For 10 single layers, we calculated the ionisation energy and electron affinity using TPSS as implemented in VASP, and the results are collected here.

| crystal | ionisation energy (eV) | electron affinity (eV) |
|---|---|---|
| AuBr | 5.423 | 3.302 |
| Sb2Te3 | 5.029 | 4.270 |
| PbBi2Te4 | 5.499 | 4.399 |
| Sb2Se3 | 5.512 | 4.908 |
| Ge2Sb2S5 | 5.583 | 4.923 |
| CuF2 | 7.718 | 6.685 |
| TiS2 | 5.832 | 5.734 |
| AlB3N4 | 5.567 | 1.313 |
| Sb2S3 | 5.915 | 5.164 |
| NiCl2 | 6.816 | 5.308 |

Crystals with a higher ionisation energy tend to have a larger electron affinity as well. AlB3N4 and Sb2Te3 go against this trend: AlB3N4 has the higher ionisation energy of the two (5.567 eV against 5.029 eV), yet its electron affinity is smaller (1.313 eV against 4.270 eV). For Sb2Se3 and AlB3N4, the ionisation energy is almost the same (5.512 eV and 5.567 eV), while the electron affinity differs markedly (4.908 eV and 1.313 eV).